The densities of states near the Fermi level of crystals of space group Fddd

I ran rev-vdW-DF2 calculations in VASP for 6 crystals of space group Fddd, and the table gives the densities of states near the Fermi level that came out of them. All structures come from an earlier relaxation with r2SCAN. The mean atomic mass is not a result of the calculations. It follows from the formula.

| crystal | DOS within 0.2 eV of the Fermi level (states/eV per atom) | mean atomic mass (u) |
|---|---|---|
| Ti | 2.106 | 48 |
| V | 1.326 | 51 |
| Nb | 1.122 | 93 |
| Mo | 0.753 | 96 |
| TiGe2 | 0.371 | 64 |
| In2Ru | 0.134 | 110 |

The highest density of states near the Fermi level in the table belongs to Ti, at 2.106 states/eV per atom, and the lowest to In2Ru, at 0.134 states/eV per atom. On the whole, the density of states near the Fermi level is lower where the mean atomic mass is higher, though not in every case. Nb and TiGe2 go against this: with 93 u against 64 u, Nb has the higher mean atomic mass, while its density of states near the Fermi level (1.122 states/eV per atom) is higher than that of TiGe2 (0.371 states/eV per atom).